A comparison of crystals that contain beryllium by minimum direct gap, static permittivity and electronic permittivity

This table contains 13 crystals that contain beryllium together with their minimum direct gap, static permittivity and electronic permittivity. None of the values were taken from elsewhere, since I calculated all of them with PBE+D3(BJ) in VASP 6.6.1.

| crystal | structure | minimum direct gap (eV) | static relative permittivity | electronic relative permittivity |
|---|---|---|---|---|
| BeSe | zinc blende | 4.5 | 7.60 | 6.1 |
| Be2PI | P3m1 | 2.8 | 8.87 | 6.5 |
| Be4I5Br3 | P1 | 4.4 | 4.55 | 3.6 |
| BeIBr | Ima2 | 4.5 | 4.43 | 3.5 |
| BeCl2 | Ibam | 6.8 | 3.62 | 2.7 |
| BeI2 | Ibam | 4.0 | 4.90 | 3.9 |
| Be2AsI | P3m1 | 2.0 | 9.15 | 6.7 |
| BeSnS2 | Cm | 2.2 | 16.20 | 8.6 |
| BeBrCl | Ima2 | 5.8 | 3.83 | 2.9 |
| Be3CS | P3m1 | 2.1 | 14.78 | 8.5 |
| BeCl2 | CdI2 type | 6.3 | 36.36 | 3.6 |
| BeBrCl | Pbam | 6.0 | 3.80 | 2.9 |
| BeBr2 | Ibam | 5.5 | 4.09 | 3.1 |

The minimum direct gap ranges from 2.0 eV for Be2AsI to 6.8 eV for BeCl2 (Ibam). There is a rough trend in the table. The crystals with a larger minimum direct gap usually have a lower electronic permittivity. An example that breaks the pattern is BeCl2 (CdI2 type) compared with BeBr2. Its minimum direct gap (6.3 eV) is larger than that of BeBr2 (5.5 eV), and still its electronic permittivity (3.6) is higher than the 3.1 of BeBr2. BeSnS2 is another exception: its minimum direct gap is larger than that of Be2AsI (2.2 eV against 2.0 eV), but its electronic permittivity is higher (8.6 against 6.7). I also looked at the series BeCl2 (Ibam) 6.8 eV, BeBr2 5.5 eV, BeI2 4.0 eV. Here a single element is replaced by the next one down its group, and each replacement lowers the minimum direct gap.